Band gap, density, formation energy and volume per atom for a set of crystals of space group Pm that contain oxygen

The table lists band gap, density, formation energy and volume per atom for 17 crystals of space group Pm that contain oxygen. All values were calculated with LDA in VASP 6.6.1.

| crystal | band gap (eV) | density (g/cm³) | formation energy (eV/atom) | volume per atom (Å³) |
|---|---|---|---|---|
| Mg3Cd5O8 | 0.29 | 5.6 | -1.84 | 14.11 |
| HfWO5 | 1.37 | 8.4 | -2.97 | 12.43 |
| BaCaSn2O6 | 1.34 | 6.3 | -2.55 | 13.36 |
| La2LuYO6 | 3.88 | 7.6 | -3.90 | 13.90 |
| Mg2Sc2AlGaO8 | 3.80 | 4.0 | -3.30 | 10.70 |
| Hf2WMoO10 | 0.99 | 7.6 | -2.92 | 12.38 |
| TaNbV2O8 | 0.00 | 6.6 | -2.92 | 10.58 |
| BaSrTe2O6 | 1.87 | 5.8 | -2.24 | 16.56 |
| FePdSeO | 0.00 | 8.3 | -0.56 | 12.82 |
| Mg2Zn4CdCuO8 | 0.00 | 5.4 | -1.81 | 11.85 |
| BaCaHf2O6 | 3.34 | 7.6 | -3.73 | 13.71 |
| MgCdSn2O4 | 0.48 | 5.7 | -1.73 | 15.84 |
| BaCaZr2O6 | 3.02 | 5.4 | -3.63 | 14.11 |
| Lu3YO6 | 4.32 | 9.7 | -4.06 | 12.09 |
| HfMoO5 | 0.95 | 6.8 | -2.88 | 12.32 |
| Mg3Cu5O8 | 0.00 | 4.9 | -1.51 | 11.03 |
| CdCuSn2O4 | 0.00 | 6.1 | -1.19 | 16.15 |

Of all entries, FePdSeO has the highest formation energy (-0.56 eV/atom) and Lu3YO6 the lowest (-4.06 eV/atom). As a rule, the entries with a higher formation energy are those with a smaller band gap.

The trend does not hold for MgCdSn2O4 and TaNbV2O8. Although the formation energy of MgCdSn2O4 is higher (-1.73 eV/atom versus -2.92 eV/atom), its band gap is larger (0.48 eV versus 0.00 eV). The tendency also fails for BaSrTe2O6 and Hf2WMoO10. Although BaSrTe2O6 has the higher formation energy of the two (-2.24 eV/atom versus -2.92 eV/atom), its band gap is larger: 1.87 eV against 0.99 eV. The mean formation energy is -1.50 eV/atom among the 3 crystals that contain copper and -2.80 eV/atom among the others. Measured band gaps are usually larger than those from LDA.